rMS-RPBEl calculations with VASP were performed for 19 crystals of three elements, and the resulting volume per atom and minimum direct gap are given in the table. Unlike the other quantities, the mean atomic mass is fixed by the chemical formula and requires no calculation.

| crystal | structure | volume per atom (Å³) | minimum direct gap (eV) | mean atomic mass (u) |
|---|---|---|---|---|
| MgP2O6 | C2/m | 11.898 | 5.598 | 20.2 |
| Al2BP3 | Imm2 | 17.576 | 1.482 | 26.3 |
| InBN2 | P3m1 | 10.680 | 0.804 | 38.4 |
| MgSb2O6 | C2/m | 12.937 | 1.617 | 40.4 |
| GaAgO2 | R-3m | 12.376 | 1.891 | 52.4 |
| HfGeO4 | Cmmm | 11.152 | 1.855 | 52.5 |
| SiPbO3 | cubic perovskite | 10.440 | 3.374 | 56.7 |
| MgBi2O6 | C2/m | 14.481 | 0.271 | 59.8 |
| PbTiO3 | R3m | 12.816 | 2.529 | 60.6 |
| BaSnO3 | cubic perovskite | 14.528 | 1.293 | 60.8 |
| Ga2AsP | P-4m2 | 21.965 | 1.211 | 61.3 |
| InAgO2 | R-3m | 15.236 | 1.136 | 63.7 |
| BaWO4 | I4_1/a | 17.834 | 4.933 | 64.2 |
| PbZrO3 | R3m | 15.090 | 3.281 | 69.3 |
| CdSiAs2 | I-42d | 24.381 | 0.863 | 72.6 |
| SnPbO3 | I4/mcm | 13.869 | 2.146 | 74.8 |
| SnPbO3 | R3m | 14.280 | 2.179 | 74.8 |
| Zn5CdTe6 | P31m | 29.989 | 1.245 | 100.4 |
| AgInTe2 | I-42d | 34.318 | 0.202 | 119.5 |

A higher mean atomic mass is generally accompanied by a larger volume per atom, although the trend is not strict. An exception is provided by PbTiO3 and Al2BP3: PbTiO3 has the higher mean atomic mass (60.6 u against 26.3 u), yet its volume per atom is smaller (12.816 Å³ against 17.576 Å³). A further exception was found for SnPbO3 (I4/mcm) and Ga2AsP. The higher mean atomic mass was obtained for SnPbO3 (I4/mcm) (74.8 u against 61.3 u), yet its volume per atom (13.869 Å³) is smaller than that of Ga2AsP (21.965 Å³). With 34.318 Å³, the volume per atom of AgInTe2 is the largest in the set. The smallest volume per atom, 10.440 Å³, is calculated for SiPbO3.